For 17 crystals of space group P4mm, band gap and formation energy were calculated with PBEsol in ABINIT, and the table gives the results. The mean atomic mass is not a calculated result but follows from the formula.

```
crystal,band gap (eV),mean atomic mass (u),formation energy (eV/atom)
Ba2HfTiO6,2.49,59.7,-3.3346
BaTiO3,1.84,46.6,-3.2184
Ba2TiSnO6,2.49,53.7,-2.7468
K3TaNb2O9,1.54,41.9,-2.6559
LiNbO3,1.82,29.6,-2.5593
HfTi2Pb3O9,1.63,69.3,-2.4497
ZrTi2Pb3O9,1.63,63.5,-2.4231
Ti2SnPb3O9,1.66,65.3,-2.0545
YSc4AlN6,0.00,31.6,-1.8286
ScAl2GaN4,0.69,28.1,-1.2049
ScAl2InN4,0.55,33.7,-1.0482
Al3PtRhIr,0.00,95.2,-0.9805
Al3PtRhRu,0.00,80.0,-0.9504
LiNbS3,0.00,39.2,-0.8502
Ti2Al3IrRu4,0.00,77.3,-0.7802
SrMg2N2,1.15,32.8,-0.7106
LiNbSe3,0.00,67.4,-0.6085
```

At the ends of the formation energy range stand Ba2HfTiO6, with -3.3346 eV/atom, and LiNbSe3, with -0.6085 eV/atom. Formation energy and band gap tend to move in opposite directions in this table.

SrMg2N2 and YSc4AlN6 go against this tendency. The formation energy of SrMg2N2 is -0.7106 eV/atom and that of YSc4AlN6 is -1.8286 eV/atom, but the band gap of SrMg2N2, 1.15 eV, is larger than that of YSc4AlN6, 0.00 eV. In the series LiNbO3 -2.5593 eV/atom, LiNbS3 -0.8502 eV/atom, LiNbSe3 -0.6085 eV/atom, one element moves down its group and the formation energy rises each time.